### Crystals of space group Cm, with calculated mean nearest-neighbour distance and band gap

The table listed the mean nearest-neighbour distance and band gap of 10 crystals of space group Cm, calculated with HSE06 in the unnamed plane-wave code. Unlike the other columns, the mean atomic mass was derived from the formula rather than calculated.

| crystal | mean atomic mass (u) | mean nearest-neighbour distance (Å) | band gap (eV) |
|---|---|---|---|
| CuAg2C3S3N3 | 37.8 | 1.53 | 3.3 |
| B2AsP | 31.9 | 1.98 | 1.7 |
| ZnCu2SnSe3S | 72.5 | 2.38 | 0.8 |
| ZnAu2SnSe3S | 105.9 | 2.45 | 0.5 |
| ZnAg2SnSe3S | 83.6 | 2.47 | 0.8 |
| ZnCd2Hg2S5 | 85.2 | 2.47 | 1.4 |
| Ba2Sr2CaO5 | 57.0 | 2.50 | 3.9 |
| Al2CoPd6 | 83.5 | 2.55 | 0.0 |
| Cu2GeTe3 | 97.1 | 2.56 | 0.0 |
| HgCdSe2 | 117.7 | 2.66 | 0.6 |

No crystal in the table exceeded HgCdSe2 in mean nearest-neighbour distance, which came to 2.66 Å, and none fell below CuAg2C3S3N3, at 1.53 Å. A higher mean atomic mass mostly went together with a larger mean nearest-neighbour distance. The tendency did not hold for ZnAu2SnSe3S and Al2CoPd6. With a higher mean atomic mass (105.9 u against 83.5 u), ZnAu2SnSe3S nevertheless had the smaller mean nearest-neighbour distance of the two (2.45 Å against 2.55 Å). Down the group, the mean nearest-neighbour distance did not change in one direction throughout: ZnCu2SnSe3S 2.38 Å, ZnAg2SnSe3S 2.47 Å, ZnAu2SnSe3S 2.45 Å.